# Crystals of space group F-43m compared by minimum direct gaps

We calculated the minimum direct gaps of 14 crystals of space group F-43m with PBE0@PBE, running the calculations in GPAW 26.7.0. The table gathers the results. The structures used here were relaxed beforehand with PBEsol, another method. Note the difference in origin: the mean atomic mass follows from the formula, not from the calculations.

<table>
<tr><th>crystal</th><th>mean atomic mass (u)</th><th>minimum direct gap (eV)</th></tr>
<tr><td>ZnWO4</td><td>52.2</td><td>7.46</td></tr>
<tr><td>BeWO4</td><td>42.8</td><td>7.46</td></tr>
<tr><td>MgAl4CdO8</td><td>26.6</td><td>6.03</td></tr>
<tr><td>MgZnGa4O8</td><td>35.5</td><td>5.46</td></tr>
<tr><td>MgAl4HgO8</td><td>32.9</td><td>4.80</td></tr>
<tr><td>GeSnO4</td><td>42.6</td><td>4.74</td></tr>
<tr><td>CsRbSnCl6</td><td>61.1</td><td>4.67</td></tr>
<tr><td>BaTeO4</td><td>54.8</td><td>4.55</td></tr>
<tr><td>ZnGa4CdO8</td><td>41.8</td><td>4.36</td></tr>
<tr><td>MgZnIn4O8</td><td>48.4</td><td>3.88</td></tr>
<tr><td>ZnIn4CdO8</td><td>54.6</td><td>3.44</td></tr>
<tr><td>Al2AsP</td><td>40.0</td><td>2.74</td></tr>
<tr><td>Ga2AsP</td><td>61.3</td><td>2.55</td></tr>
<tr><td>Li5AsO</td><td>17.9</td><td>1.73</td></tr>
</table>

It is worth checking whether mean atomic mass and minimum direct gap are related. In this table they show no clear connection. Keep in mind that such calculations cannot show whether every one of these crystals can be made, and some are known only on paper.